# Results for crystals of space group P3m1 that contain nitrogen: estimated Vickers hardness, minimum optical phonon frequency and longitudinal speed of sound

The following table summarises estimated Vickers hardness, minimum optical phonon frequency and longitudinal speed of sound for 9 crystals of space group P3m1 that contain nitrogen. The values were computed in the unnamed plane-wave code at the PBEsol level.

```json
[
  {"crystal": "Ga3AlN4", "estimated Vickers hardness (GPa)": 16.5, "min. optical phonon at Γ (cm⁻¹)": 106, "longitudinal speed of sound (km/s)": 7.885},
  {"crystal": "AlGaIn4N6", "estimated Vickers hardness (GPa)": 9.5, "min. optical phonon at Γ (cm⁻¹)": 51, "longitudinal speed of sound (km/s)": 6.067},
  {"crystal": "Al5GaP3N3", "estimated Vickers hardness (GPa)": 8.7, "min. optical phonon at Γ (cm⁻¹)": 59, "longitudinal speed of sound (km/s)": 7.846},
  {"crystal": "Al3GaP2N2", "estimated Vickers hardness (GPa)": 7.8, "min. optical phonon at Γ (cm⁻¹)": 73, "longitudinal speed of sound (km/s)": 7.475},
  {"crystal": "Ga2InAsN2", "estimated Vickers hardness (GPa)": 6.9, "min. optical phonon at Γ (cm⁻¹)": 66, "longitudinal speed of sound (km/s)": 5.273},
  {"crystal": "Ga3AsPN", "estimated Vickers hardness (GPa)": 6.7, "min. optical phonon at Γ (cm⁻¹)": 58, "longitudinal speed of sound (km/s)": 5.423},
  {"crystal": "Al3AsPN", "estimated Vickers hardness (GPa)": 5.9, "min. optical phonon at Γ (cm⁻¹)": 69, "longitudinal speed of sound (km/s)": 6.784},
  {"crystal": "Ga3InAs2N2", "estimated Vickers hardness (GPa)": 5.6, "min. optical phonon at Γ (cm⁻¹)": 29, "longitudinal speed of sound (km/s)": 4.816},
  {"crystal": "Ga2In4As3N3", "estimated Vickers hardness (GPa)": 4.0, "min. optical phonon at Γ (cm⁻¹)": 24, "longitudinal speed of sound (km/s)": 4.394}
]
```

The highest minimum optical phonon frequency in the table is found for Ga3AlN4 (106 cm⁻¹), the lowest for Ga2In4As3N3 (24 cm⁻¹). A higher minimum optical phonon frequency mostly goes with a higher longitudinal speed of sound. The tendency does not hold for Ga2InAsN2 compared with AlGaIn4N6. With minimum optical phonon frequency values of 66 cm⁻¹ and 51 cm⁻¹, their longitudinal speeds of sound are 5.273 km/s and 6.067 km/s, so the longitudinal speed of sound of Ga2InAsN2 is lower.